Calculated transverse speed of sound, estimated Vickers hardness and maximum zone-centre phonon frequency without LO shift are given for 15 crystals that contain antimony. The calculations were done with PET-OMAD-S in UPET.

```
crystal              transverse speed of sound (km/s)  estimated Vickers hardness (GPa)  max. phonon at Γ, no LO shift (cm⁻¹)
Ga2BSbAs2 (P3m1)                                  2.8                               6.6                                594.19
Ga6InSb7 (R3m)                                    2.1                               3.7                                214.57
Al2In4Sb2AsP3 (Cm)                                2.3                               3.9                                407.86
In7Sb4As3 (Cm)                                    1.9                               3.1                                205.83
AlIn4Sb5 (Imm2)                                   2.0                               3.2                                294.70
In4SbAs3 (P-43m)                                  2.1                               3.7                                203.60
Ga4SbAsP2 (Cm)                                    2.8                               5.7                                356.06
Ga3SbP2 (I-4m2)                                   2.7                               5.4                                335.83
AlIn5Sb4As2 (Cm)                                  2.0                               3.2                                298.01
Al2Ga2SbAs3 (P-4m2)                               2.7                               5.0                                355.20
AlIn2Sb3 (Imm2)                                   2.1                               3.4                                297.71
Al5InSb5As (Cm)                                   2.4                               4.0                                337.76
Ga2SbP (P-4m2)                                    2.6                               5.2                                319.64
Ga2In5Sb7 (R3m)                                   1.9                               3.2                                205.08
Al7SbAs5P (R3m)                                   3.1                               5.2                                432.07
```

A mean transverse speed of sound of 2.1 km/s is obtained for the 9 crystals that contain indium. The remaining crystals give 2.8 km/s. The estimated Vickers hardness and the transverse speed of sound tend to rise together. A higher estimated Vickers hardness is mostly found with a higher transverse speed of sound. Ga2BSbAs2 is an exception. Its estimated Vickers hardness is higher than that of Al7SbAs5P (6.6 GPa against 5.2 GPa). Yet its transverse speed of sound, 2.8 km/s, is lower than that of Al7SbAs5P, 3.1 km/s.